### Band gap and effective electron mass across a set of crystals of four elements

In this section we turn to 14 crystals of four elements, whose band gap and effective electron mass were calculated with PBEsol using GPAW and are set out in the table below. Calculations with PBEsol commonly underestimate band gaps compared with measurement.

```
crystal     structure  band gap (eV)  electron mass (mₑ)
ZrHfTi2O8          P2            2.8               3.444
Cs2ScCuCl6      P-3m1            1.7               1.494
ZrHf5N6O3          Cm            1.9               1.449
TaNbIn2O8          P2            3.4               1.168
Hf2TiSnO8        Immm            1.9               0.757
Cd4Pb4SeS7         Cm            1.2               0.694
Sr2TaBiO6        C2/m            2.2               0.480
NaCdHBr2         Pmmm            1.4               0.376
Li2ZnSnS4         I-4            2.1               0.346
ZnCdH2F2         Cmmm            0.7               0.327
SiGeSn2N4          Cm            0.6               0.286
Sr2HfPbO6        Pmm2            1.0               0.261
RbLaSn2O6      P4/mmm            1.3               0.201
In4I2BrCl          Cm            0.8               0.181
```

Comparing the effective electron mass with the band gap, one finds that the two mostly rise together, a larger effective electron mass going with a larger band gap in most of the table. A departure from this tendency is seen for Cs2ScCuCl6 and Sr2TaBiO6. Of the two, Cs2ScCuCl6 has the larger effective electron mass, 1.494 mₑ compared with 0.480 mₑ, whereas its band gap, 1.7 eV, is smaller than the 2.2 eV of Sr2TaBiO6.

Another departure occurs between Cd4Pb4SeS7 and Li2ZnSnS4. Here Cd4Pb4SeS7 combines the larger effective electron mass, 0.694 mₑ as against 0.346 mₑ, with a band gap of 1.2 eV that is smaller than that of Li2ZnSnS4 (2.1 eV). The 4 crystals that contain hafnium have a mean effective electron mass of 1.478 mₑ, whereas the others average 0.555 mₑ.